# Shear modulus and elastic constant C12 across crystals of three elements

Listed here are 12 crystals of three elements together with their shear modulus and elastic constant C12, each obtained from a PBE calculation in VASP.

```
crystal                    shear modulus (GPa)  C12 (GPa)
Sc2CdS4 (I-4)                             9.23         19
Na3I2Cl (P-3m1)                           9.36         12
CsNaF2 (R-3m)                            11.45         24
Hg3TeS2 (P3m1)                           13.22         33
Cd2SeS (P3m1)                            15.62         40
InAlSb2 (P3m1)                           23.10         29
In4SbP3 (P3m1)                           24.11         39
YInAg (I4mm)                             26.28         47
ZrGeO4 (I-4m2)                           54.24         92
TiRuO4 (P-42_1m)                         95.96        219
ScAl5N6 (R3)                             96.73        137
SiPbO3 (cubic perovskite)               115.96        165
```

The elastic constant C12 and the shear modulus move largely in step, and a higher shear modulus is found mostly among the crystals whose elastic constant C12 is higher. Not every pair follows it, however. For Sc2CdS4 the elastic constant C12 is 19 GPa and for Na3I2Cl it is 12 GPa, so Sc2CdS4 has the higher elastic constant C12, but its shear modulus of 9.23 GPa is lower than the 9.36 GPa found for Na3I2Cl.